The values in this table are electron affinity and band gap for 10 films with (11-20) faces, calculated in GPAW at the PBE+D3 level. Before these calculations, the structures had been relaxed with a different method, PBE.

\begin{tabular}{lrrrr}
\hline
crystal & crystal structure & film & electron affinity (eV) & band gap (eV) \\
\hline
Sr2IBrCl2(11-20) & R3m & 7.2 Å & 2.12 & 3.66 \\
LiCuCl2(11-20) & P3m1 & 7.8 Å & 2.91 & 2.40 \\
In3SbAsP(11-20) & P3m1 & 4.4 Å & 3.46 & 1.52 \\
ZnS(11-20) & wurtzite & 5.8 Å & 3.52 & 2.76 \\
MgZnCdTe3(11-20) & P3m1 & 6.8 Å & 3.59 & 1.82 \\
AlGaSbAs(11-20) & P3m1 & 8.5 Å & 3.75 & 1.18 \\
CuAgCl2(11-20) & P3m1 & 7.9 Å & 4.09 & 1.36 \\
Hg2PBr(11-20) & R3m & 8.7 Å & 4.09 & 1.32 \\
AlH3(11-20) & R-3c & 6.7 Å & 4.23 & 2.27 \\
Ga2InSbAs2(11-20) & P3m1 & 6.4 Å & 4.48 & 0.41 \\
\hline
\end{tabular}

In most cases, a crystal whose electron affinity is larger has a band gap that is smaller. An example that does not fit is AlH3(11-20) against AlGaSbAs(11-20): 4.23 eV against 3.75 eV in electron affinity, but 2.27 eV against 1.18 eV in band gap, so the band gap of AlH3(11-20) is larger.